I calculated the volume per atom and density of 18 crystals of space group P3m1 with PET-OMat-S, using UPET, and the values are collected below.

```
crystal,volume per atom (Å³),density (g/cm³)
Ti2NbVCr2N6,9.4,6.274
MnFeNi,10.7,8.801
In4SbAs3,31.4,5.328
GaIn2Sb2As,32.1,5.330
Ge11Sn5,27.8,5.193
CoNiGe,11.7,9.009
Mg3Cd3SeS5,25.2,3.564
HfTiCrN3,10.0,8.847
Ga2AsN,17.3,5.469
SiGe6Sn,25.0,4.835
AlAuS2,18.5,6.449
TiRuCN,10.2,7.140
AlInSbP,28.0,4.374
Al6SbAs5,24.6,3.703
GaBSb2,23.8,5.645
TaAlC2,12.2,7.910
GaIn5N6,15.4,6.548
NiCuMo,13.0,9.264
```

Most crystals with a higher density have a smaller volume per atom. This does not hold for NiCuMo and Ti2NbVCr2N6. With 9.264 g/cm³ against 6.274 g/cm³, NiCuMo has the higher density, yet its volume per atom is larger: 13.0 Å³ against 9.4 Å³. Heavier atoms explain why NiCuMo is denser than Ti2NbVCr2N6. Its mean atomic mass of 72.7 u, against 35.6 u, more than makes up for its larger volume per atom. I also see the tendency broken for GaIn2Sb2As against Al6SbAs5. With 5.330 g/cm³, GaIn2Sb2As has a higher density than Al6SbAs5 (3.703 g/cm³), while its volume per atom (32.1 Å³) is larger than that of Al6SbAs5 (24.6 Å³). The higher density of GaIn2Sb2As comes from its heavier atoms. On average they weigh 103.0 u, compared with 54.9 u for Al6SbAs5, and this outweighs the larger volume per atom of GaIn2Sb2As.